This table covers band gaps for 10 crystals that contain indium. The numbers come from calculations. They were run in GPAW 26.7.0 with PBE0@PBE. The structures came from an earlier relaxation. That relaxation used PBE+D3(BJ). The atomic mass values are not results of the calculations. They follow from the composition in the formula.

```json
[
  {"crystal": "Al2Ga5InS8", "structure": "P3m1", "band gap (eV)": 2.602, "mean atomic mass (u)": 48},
  {"crystal": "AlGa2In3Se3S3", "structure": "Cm", "band gap (eV)": 2.251, "mean atomic mass (u)": 70},
  {"crystal": "GaInSeS", "structure": "P3m1", "band gap (eV)": 2.030, "mean atomic mass (u)": 74},
  {"crystal": "GaInSeS", "structure": "Cm", "band gap (eV)": 2.088, "mean atomic mass (u)": 74},
  {"crystal": "AlInSe2", "structure": "Cm", "band gap (eV)": 2.401, "mean atomic mass (u)": 75},
  {"crystal": "AlGa9In2Se12", "structure": "P31m", "band gap (eV)": 2.267, "mean atomic mass (u)": 76},
  {"crystal": "Ga3In9TeSe6S5", "structure": "P31m", "band gap (eV)": 1.948, "mean atomic mass (u)": 84},
  {"crystal": "GaInSe2", "structure": "P6_3mc", "band gap (eV)": 1.765, "mean atomic mass (u)": 86},
  {"crystal": "In4Se3S", "structure": "P-6m2", "band gap (eV)": 1.651, "mean atomic mass (u)": 91},
  {"crystal": "InSe", "structure": "C2/m", "band gap (eV)": 1.650, "mean atomic mass (u)": 97}
]
```

The top value of the band gap belongs to Al2Ga5InS8: 2.602 eV. The bottom value belongs to InSe: 1.650 eV. A larger band gap mostly goes with a lower mean atomic mass. The link is not strict. AlGa9In2Se12 and GaInSeS (P3m1) break this trend. AlGa9In2Se12 has the larger band gap of the two, 2.267 eV against 2.030 eV. Yet its mean atomic mass is higher: 76 u against 74 u. The mean band gap is 2.380 eV for the 4 crystals that contain aluminium. It is 1.855 eV for the remaining ones.